## Table of Debye temperature and Young's modulus for crystals with the cubic perovskite structure

Please find below the Debye temperature and Young's modulus of 7 crystals with the cubic perovskite structure, which I calculated with LDA in Quantum ESPRESSO. Unlike the other columns, the mean atomic mass is taken from the formula rather than from the calculations.

| crystal | mean atomic mass (u) | elastic Debye temperature (K) | Young's modulus (GPa) |
|---|---|---|---|
| CaSiO3 | 23.23 | 1007.6 | 424.9 |
| SiPbO3 | 56.66 | 591.3 | 351.1 |
| KTaO3 | 53.61 | 622.1 | 340.8 |
| CaGeO3 | 32.14 | 770.3 | 331.9 |
| NaTaO3 | 50.39 | 604.7 | 309.9 |
| PbGeO3 | 65.57 | 522.8 | 304.9 |
| LiPbH3 | 43.43 | 267.6 | 56.7 |

The Young's modulus and the Debye temperature tend to rise together: crystals with a higher Young's modulus mostly show a higher Debye temperature. An exception can be seen in SiPbO3, whose Young's modulus (351.1 GPa) is higher than that of CaGeO3 (331.9 GPa), while its Debye temperature (591.3 K) is lower than that of CaGeO3 (770.3 K). Averaged over the 3 crystals that contain lead, the Debye temperature is 460.6 K. For the remaining crystals it is 751.2 K. Of the crystals in the table, CaSiO3 has the highest Debye temperature, at 1007.6 K, and LiPbH3 has the lowest Debye temperature, at 267.6 K.